This entry collects calculated values of the formation energy and Debye temperature for 12 crystals that contain tin. All calculations were carried out in MACE at the MACE-MPA-0 level.

```
crystal      structure  formation energy (eV/atom)  elastic Debye temperature (K)
Mg4TiSnO8        F-43m                       -2.69                          610.8
Ti3SnO8           C222                       -2.82                          499.5
InCuSnO4          Imma                       -1.31                          290.6
SrSc2SnO6           R3                       -2.97                          499.7
HfSiGeSnO8          P2                       -2.48                          483.7
Si2SnPbO8           Pm                       -1.92                          581.7
YMn6GeSn5        P-6m2                       -0.18                          347.9
AuPtSn6Bi2          C2                       -0.15                          124.8
Ba4Sn5PbO15     P4/mmm                       -2.16                          454.1
SrSn2Pb         P4/mmm                       -0.37                          168.9
Ag3Pd3Sn2        P-6m2                       -0.25                          208.4
Ta3SnTe6      P6_3/mcm                       -0.27                          175.4
```

Taken as a whole, the data suggest that a higher Debye temperature is usually accompanied by a lower formation energy. The tendency does not hold for YMn6GeSn5 and SrSn2Pb. With a Debye temperature of 347.9 K, YMn6GeSn5 exceeds SrSn2Pb (168.9 K) in this respect, but its formation energy of -0.18 eV/atom is higher than that of SrSn2Pb, which is -0.37 eV/atom.

Mg4TiSnO8 and SrSc2SnO6 likewise depart from the tendency: Mg4TiSnO8 has the higher Debye temperature (610.8 K against 499.7 K), but its formation energy of -2.69 eV/atom is higher than that of SrSc2SnO6, which is -2.97 eV/atom. The highest Debye temperature in the table belongs to Mg4TiSnO8 (610.8 K), the lowest to AuPtSn6Bi2 (124.8 K).

Whether each of these crystals can actually be synthesized is not shown by such calculations. Some are known only as hypothetical structures.